**Computed Poisson's ratio and Young's modulus for crystals that contain platinum**

This brief records the Poisson's ratio and Young's modulus calculated for 15 crystals that contain platinum. All values came from PET-OMat-S calculations run in UPET 0.3.1.

```
crystal        structure  Poisson's ratio  Young's modulus (GPa)
NiCuPt      half-Heusler             0.49                   11.1
Pd4Pt2Ge3           Amm2             0.40                   99.1
CoPtTe2            P-3m1             0.39                   70.1
Fe4Co2NiPt          Amm2             0.38                  132.6
MnCoPt2B2             Cm             0.37                  120.1
FePtSi2             P2_1             0.37                  159.0
PtMo3              Pm-3n             0.36                  206.2
Al8Pt5Ru3          Pm-3m             0.36                  162.8
FePt3         Cu3Au type             0.33                  213.6
CaAg3Pt2          P6/mmm             0.32                  108.0
CoNi2PdPt             Pm             0.31                  222.3
Co5CuPt2            P3m1             0.30                  221.5
Mn2Zn4FePt          Pmmm             0.30                  140.6
Pt2BiP3             P2_1             0.28                  182.2
Mn5Ni4Pt3             Pm             0.26                  184.2
```

Across the table, the Young's modulus ranged from 11.1 GPa for NiCuPt to 222.3 GPa for CoNi2PdPt. The Young's modulus mostly fell as the Poisson's ratio rose across the table. PtMo3 and Mn2Zn4FePt went against this tendency. PtMo3 had the higher Poisson's ratio (0.36 against 0.30), yet its Young's modulus (206.2 GPa) was higher than that of Mn2Zn4FePt (140.6 GPa).